# Crystals that contain antimony: effective electron mass, effective hole mass and band gap

Below are the effective electron mass, effective hole mass and band gap of 10 crystals that contain antimony. All values come from PBEsol calculations run in VASP 6.6.1.

| crystal | electron mass (mₑ) | hole mass (mₑ) | band gap (eV) |
|---|---|---|---|
| Al2GaIn2Sb5 (C2) | 0.029 | 0.1 | 0.43 |
| Al4Ga4SbAs7 (Pm) | 0.055 | 0.1 | 0.35 |
| Al2In2SbP3 (Cmm2) | 0.138 | 0.2 | 0.36 |
| LiSbTe2 (Fd-3m) | 0.199 | 0.4 | 0.90 |
| Ca4SbPO (I4mm) | 0.239 | 0.3 | 1.06 |
| NaLaMg4Sb4 (P2/m) | 0.306 | 0.2 | 0.49 |
| Al5GaSbAs3P2 (Cm) | 0.314 | 0.3 | 0.85 |
| BiSbS3 (Cc) | 0.401 | 0.7 | 0.46 |
| KNa4AuSb2 (R-3m) | 0.511 | 0.3 | 0.38 |
| YSb5O12 (R-3m) | 1.287 | 1.4 | 3.12 |

The effective hole mass and the effective electron mass tend to rise together: a larger effective hole mass usually goes with a larger effective electron mass. The tendency does not hold for LiSbTe2 and NaLaMg4Sb4. Although the effective hole mass of LiSbTe2, 0.4 mₑ, is larger than that of NaLaMg4Sb4, 0.2 mₑ, its effective electron mass of 0.199 mₑ is smaller than the 0.306 mₑ of NaLaMg4Sb4.

The mean effective electron mass is 0.134 mₑ for the 4 crystals that contain aluminium and 0.490 mₑ for the others. The effective electron mass is largest for YSb5O12 (1.287 mₑ) and smallest for Al2GaIn2Sb5 (0.029 mₑ).

Whether each of these crystals can be made is not shown by such calculations. Some exist only on paper.